Below, lattice parameter b and Debye temperature for 8 crystals of space group Cmm2 that contain oxygen. All of it was calculated in the unnamed plane-wave code at the PBEsol level.

```
crystal      b (Å)  elastic Debye temperature (K)
Mg2Bi3SbO12  6.810                          438.9
Mg2BiSb3O12  6.689                          534.6
Mg2TaSb3O12  6.650                          567.3
Nb2VWO8      6.820                          596.6
Hf2SiGeO8    6.473                          606.3
Mg2Sb3AsO12  6.546                          624.4
HfSiGeSnO8   6.525                          628.6
SiGeSn2O8    6.422                          657.5
```

A larger lattice parameter b usually comes with a lower Debye temperature here, with some exceptions. The trend fails for Nb2VWO8 and Mg2BiSb3O12. Nb2VWO8 leads in lattice parameter b, 6.820 Å to 6.689 Å, and yet its Debye temperature of 596.6 K is higher than the 534.6 K of Mg2BiSb3O12.